**Calculated volume per atom, formation energy and band gap of crystals that contain oxygen**

Each row holds one of 7 crystals that contain oxygen. The columns give the volume per atom, formation energy and band gap, calculated with PBE in VASP.

| crystal | structure | volume per atom (Å³) | formation energy (eV/atom) | band gap (eV) |
|---|---|---|---|---|
| MgSn3O4 | P4/mmm | 17.7 | -1.30 | 0.0 |
| LuAgSO | I-4m2 | 17.5 | -1.53 | 0.0 |
| CaFeSO | Cmc2_1 | 16.9 | -1.64 | 0.0 |
| BaPbO3 | Imma | 16.5 | -1.69 | 0.2 |
| Sr2ZrIrO6 | P4/mmm | 13.7 | -2.40 | 0.0 |
| Mg4ZnCdO6 | Cm | 13.5 | -1.85 | 0.3 |
| SrAl2SnO6 | P4/mmm | 10.6 | -2.26 | 0.0 |

Crystals with a larger volume per atom mostly have a higher formation energy as well. This is a tendency, and exceptions occur. Sr2ZrIrO6 and Mg4ZnCdO6 go against this tendency. Sr2ZrIrO6 has the larger volume per atom of the two (13.7 Å³ against 13.5 Å³). Yet its formation energy is lower (-2.40 eV/atom against -1.85 eV/atom).